### Density and volume per atom of crystals that contain cobalt

The table lists density and volume per atom for 15 crystals that contain cobalt. All values were calculated with PBEsol in VASP 6.6.1.

| crystal | structure | density (g/cm³) | volume per atom (Å³) |
|---|---|---|---|
| MgCoO2 | Pmc2_1 | 4.1 | 11.59 |
| Al10Co2Cu2Ir | P4mm | 5.0 | 15.60 |
| CoNiSi4 | I4_1/amd | 5.0 | 12.64 |
| CoSbS | Pbca | 7.3 | 16.24 |
| LaGaInCo | Cmmm | 7.6 | 20.90 |
| Co2SbAsSe2 | P2_1 | 8.0 | 16.36 |
| Fe2Co3Ni | Pmm2 | 9.0 | 10.66 |
| InCo2As | P2_1 | 9.2 | 13.92 |
| Ti3TaCo8 | R3m | 9.3 | 11.80 |
| Fe2Co3Pd | P3m1 | 9.5 | 11.55 |
| Co2NiPd | Cmmm | 10.1 | 11.61 |
| CoNi4Pd5 | P-6m2 | 10.8 | 12.75 |
| CoPd | NiAs type | 10.8 | 12.76 |
| CoRuMo2 | P4/mmm | 10.9 | 13.45 |
| TiCo3Ir3Mo | P-4m2 | 14.6 | 12.74 |

In this set, the volume per atom does not follow the density in any clear way. The density follows from two quantities. These are the mean atomic mass and the volume per atom. Dividing the first by the second, in u and Å³, and multiplying by 1.6605 yields g/cm³. LaGaInCo has the largest volume per atom in the table: 20.90 Å³. Fe2Co3Ni has the smallest: 10.66 Å³.